Table of maximum zone-centre phonon frequency without LO shift, minimum optical phonon frequency and mean nearest-neighbour distance for crystals of three elements

Here we collect the maximum zone-centre phonon frequency without LO shift, minimum optical phonon frequency and mean nearest-neighbour distance of 19 crystals of three elements. The values come from calculations with MACE-MPA-0, run in MACE 0.3.16. The column for mean atomic mass does not come from the calculations. It is taken from the formula.

| crystal | structure | max. phonon at Γ, no LO shift (cm⁻¹) | mean atomic mass (u) | min. optical phonon at Γ (cm⁻¹) | mean nearest-neighbour distance (Å) |
|---|---|---|---|---|---|
| NaTiO2 | R-3m | 534.06 | 25.71 | 172.72 | 2.162 |
| Mg6SnO7 | R-3m | 602.23 | 26.90 | -69.46 | 2.149 |
| B3SbP4 | P-4m2 | 555.74 | 34.76 | -58.62 | 2.071 |
| V4MoN5 | R-3m | 421.24 | 36.98 | -90.90 | 2.046 |
| CrInO3 | Pna2_1 | 672.95 | 42.96 | 84.65 | 2.046 |
| TaVB4 | Pmma | 914.14 | 45.86 | 129.85 | 1.938 |
| Ni4Si3Ge | R3 | 351.48 | 48.96 | 126.32 | 2.373 |
| In3Cu5O4 | C2/m | 652.51 | 60.52 | -54.96 | 2.001 |
| Co2NiCu2 | Immm | 234.82 | 60.73 | 102.67 | 2.490 |
| FeNi2Pd | R3m | 275.97 | 69.91 | 85.63 | 2.541 |
| Ta2Nb5P7 | C2/m | 350.40 | 74.52 | -107.85 | 2.499 |
| BaCa2Sb2 | Cmc2_1 | 207.03 | 92.20 | 51.09 | 3.221 |
| BaBeTe2 | R-3m | 204.43 | 100.39 | -159.19 | 2.972 |
| HfTaSi2 | Pmmn | 383.35 | 103.90 | -48.54 | 2.629 |
| NiCuPt | half-Heusler | 233.87 | 105.77 | 135.10 | 2.443 |
| Zn2AgAu | P4/mmm | 154.26 | 108.90 | 54.07 | 2.768 |
| Ta6WGe7 | C2/m | 233.60 | 127.00 | -56.77 | 2.624 |
| AuSn2Pb2 | Ccc2 | 108.45 | 169.76 | 14.73 | 2.937 |
| AgAuPb3 | C2 | 106.84 | 185.29 | 11.41 | 2.967 |

The minimum optical phonon frequency and the mean nearest-neighbour distance show no clear relation in this table. Of all crystals here, NaTiO2 has the highest minimum optical phonon frequency, with 172.72 cm⁻¹. At the other end is BaBeTe2, with -159.19 cm⁻¹. The 4 crystals that contain nickel have a mean minimum optical phonon frequency of 112.43 cm⁻¹. The others have a mean of -8.52 cm⁻¹.

Imaginary phonon frequencies appear in the table with a minus sign. Their presence means this form of the structure is not stable.